## Table of densities of states near the Fermi level for crystals of space group Pmm2

The table holds calculated densities of states near the Fermi level. It covers 8 crystals of space group Pmm2. The method is LDA, and the program is Quantum ESPRESSO. The input structures had been relaxed with PBEsol. The column of mean atomic mass comes from the chemical formula alone.

```
crystal     mean atomic mass (u)  DOS within 0.2 eV of the Fermi level (states/eV per atom)
InCu3Au3Sn                 126.9                                                        0.3
Al3BAs2N2                   33.7                                                        0.2
Ni3Cu3Sn2                   75.5                                                        0.5
Ni3Au3Sn2                  125.6                                                        0.6
ZrTa3Si4                    93.3                                                        0.5
TiAlCu6                     57.0                                                        0.5
Mn2Co3Pt3                  109.0                                                        1.5
TiAlNi6                     53.4                                                        0.8
```

In this table, mean atomic mass and density of states near the Fermi level show no clear relation. The density of states near the Fermi level ranges from 0.2 states/eV per atom for Al3BAs2N2 to 1.5 states/eV per atom for Mn2Co3Pt3.